Below are PBE values of density of states near the Fermi level, maximum atomic spin moment and defect formation energy for 9 point defects in crystals that contain iron, all calculated with VASP.

```
crystal	crystal structure	defect	DOS within 0.4 eV of the Fermi level (states/eV per atom)	max. spin moment of an atom (μB)	defect formation energy (eV)
FeTe2	Pnnm	Te interstitial, cell of 25 atoms	0.7	0.344	6.26
Fe2WB3	Amm2	B vacancy (site 2 of 4), cell of 35 atoms	0.6	1.731	0.80
Fe3Pd	Cu3Au type	Pd vacancy, cell of 31 atoms	1.1	2.750	2.26
Ba4FeNiO8	Pc	O vacancy (site 4 of 8), cell of 27 atoms	0.3	2.793	1.27
Fe5CoNi2Pd2	P2/m	Fe-on-Ni antisite, cell of 30 atoms	0.9	2.808	0.40
FeNi4	I4/m	Fe vacancy, cell of 29 atoms	1.2	2.822	1.77
Fe2Co3Pt3	P-4m2	Fe-on-Co antisite (next to 4 Co, 4 Fe and 4 Pt), cell of 32 atoms	0.9	2.993	0.01
FeCu2GeS4	I-42m	Cu vacancy, cell of 31 atoms	0.4	3.165	0.53
Ga4FeAgSe8	C2	Fe interstitial, cell of 29 atoms	0.3	3.219	0.03
```

The highest defect formation energy in the table belongs to the Te interstitial in FeTe2 (6.26 eV), the lowest defect formation energy to the Fe-on-Co antisite in Fe2Co3Pt3 (0.01 eV). Crystals with a larger maximum atomic spin moment tend to have a lower defect formation energy. Compared with the B vacancy in Fe2WB3, the Fe vacancy in FeNi4 has a larger maximum atomic spin moment (2.822 μB versus 1.731 μB) and yet a higher defect formation energy (1.77 eV versus 0.80 eV).

All defects are treated as neutral. Their energies are given for exchange of atoms with the pure elements.